How point defects in crystals that contain magnesium compare in maximum atomic spin moment and maximum gap near the Fermi level

For 9 point defects in crystals that contain magnesium, we calculated the maximum atomic spin moment and maximum gap near the Fermi level. The calculations used r2SCAN+D3(BJ) and were carried out in the unnamed plane-wave code. The crystal structures were relaxed beforehand with r2SCAN.

| crystal | crystal structure | defect | max. spin moment of an atom (μB) | max. gap near the Fermi level (eV) |
|---|---|---|---|---|
| NaMgAs | P4/nmm | As interstitial, cell of 49 atoms | 0.16 | 0.4 |
| Mg3ZnO4 | Pm-3m | Cu-doped, cell of 32 atoms | 0.69 | 1.7 |
| K2MgZnF6 | Fm-3m | 25% Tl | 0.20 | 3.5 |
| MgSe | rock salt | Sb-doped, cell of 54 atoms | 0.32 | 2.4 |
| MgZn2Cd2S5 | R3m | P-doped, cell of 40 atoms | 0.30 | 1.6 |
| MgCdSn2O6 | R3 | V-doped, cell of 40 atoms | 0.79 | 1.8 |
| MgGa2O4 | Imma | Ga vacancy (4-fold site), cell of 27 atoms | 0.68 | 2.1 |
| Mg6Se5S | C2/m | Sb-doped, cell of 48 atoms | 0.35 | 1.2 |
| MgZnCdO3 | P3m1 | Cd vacancy (site 1 of 2), cell of 35 atoms | 0.52 | 0.6 |

The maximum gap near the Fermi level and the maximum atomic spin moment do not follow each other in any obvious way. The maximum gap near the Fermi level is largest for K2MgZnF6 with 25% Tl (3.5 eV) and smallest for the As interstitial in NaMgAs (0.4 eV).